# The net spin moments per atom of crystals that contain oxygen

Below are calculated values for 10 crystals that contain oxygen. The table gives the net spin moments per atom, computed with optB88-vdW+U in VASP 6.6.1. These calculations start from structures relaxed with a different method, PBEsol. The mean atomic mass column is not computed. It is fixed by the chemical formula.

| crystal | net moment per atom (μB) | mean atomic mass (u) |
|---|---|---|
| Gd2SbO2 (I4/mmm) | 2.80 | 93.7 |
| Gd2BiO2 (I4/mmm) | 2.80 | 111.1 |
| Gd4BiSbO4 (P4/mmm) | 2.80 | 102.4 |
| Pr2SeO2 (P-3m1) | 0.80 | 78.6 |
| MgMnC2O6 (R-3) | 0.50 | 19.9 |
| MnCdC2O6 (R-3) | 0.50 | 28.7 |
| V3WO8 (Cmmm) | 0.42 | 38.7 |
| NbV3O8 (Cmmm) | 0.33 | 31.1 |
| MnCoC2O6 (R-3) | 0.20 | 23.4 |
| MnFeC2O6 (R-3) | 0.10 | 23.1 |

- As a tendency, the net spin moment per atom is larger in crystals whose mean atomic mass is higher.
- NbV3O8 and MgMnC2O6 go against this. NbV3O8 has a higher mean atomic mass (31.1 u against 19.9 u), yet its net spin moment per atom is smaller (0.33 μB against 0.50 μB).
- The mean net spin moment per atom is 2.80 μB for the 3 crystals that contain gadolinium, and 0.41 μB for the others.